Results for crystals of four elements: band gap and effective electron mass

Below are the band gap and effective electron mass of 17 crystals of four elements. All values were calculated with RPBE using SIESTA 5.4.2. The crystal structures had been relaxed with PBE before these calculations.

```
crystal      structure  band gap (eV)  electron mass (mₑ)
Cd2HgSeS2         P3m1            0.5                0.06
ZnCdPb6Se8        P2/m            0.6                0.22
GaInTl2Se4       I-42m            0.8                0.39
Mg2Zn2HgTe5        R3m            0.9                0.09
HfTi2Sn3O9        P4mm            0.9                1.11
InGaZnO4           R3m            1.3                0.19
Zn2GeSnO6           R3            1.8                0.20
Li4SnS3O        Cmc2_1            1.8                0.55
Sc2Al3BN6         P3m1            2.3                0.69
ZrSi4GeN8          I-4            2.3                0.48
Li4ZrS3O        Cmc2_1            2.6                1.91
La2ScTaO7         Cmmm            2.7                2.07
ScNbGe2O6         Amm2            2.9                1.13
La2ScAlO6       P4/mmm            3.0                0.69
Sr2ZrSnO6         I4/m            3.8                0.48
BaHfAl2O6         Imm2            3.9                1.66
Sc2TiSiO7           Cm            4.0                3.14
```

Effective electron mass and band gap tend to rise together here: a larger band gap mostly comes with a larger effective electron mass. Compared with HfTi2Sn3O9, ZrSi4GeN8 has the larger band gap (2.3 eV against 0.9 eV), yet its effective electron mass, at 0.48 mₑ against 1.11 mₑ, is smaller.

Band gaps calculated with RPBE are usually smaller than measured ones.